**Calculated density and mean nearest-neighbour distance of crystals of space group Cm**

The density and mean nearest-neighbour distance of 7 crystals of space group Cm were calculated with rev-vdW-DF2 in CP2K and are tabulated below.

```
crystal	density (g/cm³)	mean nearest-neighbour distance (Å)
Si3SnC2	3.8	1.976
Sn5Se7S3	5.3	2.700
CdHgS2	5.9	2.569
Ni7PtSi8	6.9	2.293
NbMoTe4	7.1	2.776
W2Te3S	8.7	2.582
TaVN	11.4	2.035
```

Among these crystals the mean nearest-neighbour distance is largest for NbMoTe4 (2.776 Å) and smallest for Si3SnC2 (1.976 Å). The density of these crystals shows no clear dependence on their mean nearest-neighbour distance.